## Crystals of space group I-4m2: mean nearest-neighbour distance and formation energy

For 9 crystals of space group I-4m2 I calculated the mean nearest-neighbour distance and formation energy with PBE, using VASP, and collected the results below. No calculation is behind the mean atomic mass. It is read off the formula.

| crystal | mean atomic mass (u) | mean nearest-neighbour distance (Å) | formation energy (eV/atom) |
|---|---|---|---|
| B8Bi3SbAs4 | 71 | 2.181 | 0.44 |
| Tl5BiSb4 | 172 | 2.953 | 0.15 |
| In5BiSb4 | 127 | 2.886 | −0.10 |
| GaIn2As3 | 87 | 2.597 | −0.26 |
| Cd3Hg2Te4Se | 133 | 2.823 | −0.36 |
| LaPdRuSn2 | 117 | 2.808 | −0.51 |
| Cd5Te2S3 | 91 | 2.667 | −0.54 |
| RbMg2AsS | 48 | 2.607 | −0.79 |
| CeFeIrP2 | 90 | 2.461 | −0.94 |

Crystals with a larger mean nearest-neighbour distance mostly have a higher mean atomic mass as well, though not in every case. Compare RbMg2AsS and CeFeIrP2: RbMg2AsS has a mean nearest-neighbour distance of 2.607 Å and CeFeIrP2 one of 2.461 Å, so RbMg2AsS has the larger mean nearest-neighbour distance. Its mean atomic mass is lower, though: 48 u for RbMg2AsS, 90 u for CeFeIrP2. Tl5BiSb4 has the largest mean nearest-neighbour distance in the table at 2.953 Å, and B8Bi3SbAs4 the smallest at 2.181 Å.